### Calculated values of maximum zone-centre phonon frequency without LO shift and volume per atom for crystals that contain zinc

This brief records the maximum zone-centre phonon frequency without LO shift and volume per atom calculated for 7 crystals that contain zinc. All values came from PET-OMat-S calculations run in UPET 0.3.1.

| crystal | structure | max. phonon at Γ, no LO shift (cm⁻¹) | volume per atom (Å³) |
|---|---|---|---|
| ZnBeGe2N4 | I-4 | 723.9 | 10.5 |
| MgZnO2 | P-4m2 | 591.6 | 12.3 |
| ZnBe6Ni | R-3m | 580.9 | 8.9 |
| MnZnO2 | Pmc2_1 | 490.9 | 13.3 |
| ZnCd2SnO4 | P3m1 | 489.0 | 16.5 |
| MgZnSeS | P3m1 | 333.0 | 23.4 |
| Zn6TeS5 | P3m1 | 327.6 | 21.6 |

Where the maximum zone-centre phonon frequency without LO shift was higher, the volume per atom was usually smaller. ZnBeGe2N4 and ZnBe6Ni went against this tendency. ZnBeGe2N4 had the higher maximum zone-centre phonon frequency without LO shift (723.9 cm⁻¹ against 580.9 cm⁻¹), yet its volume per atom (10.5 Å³) was larger than that of ZnBe6Ni (8.9 Å³).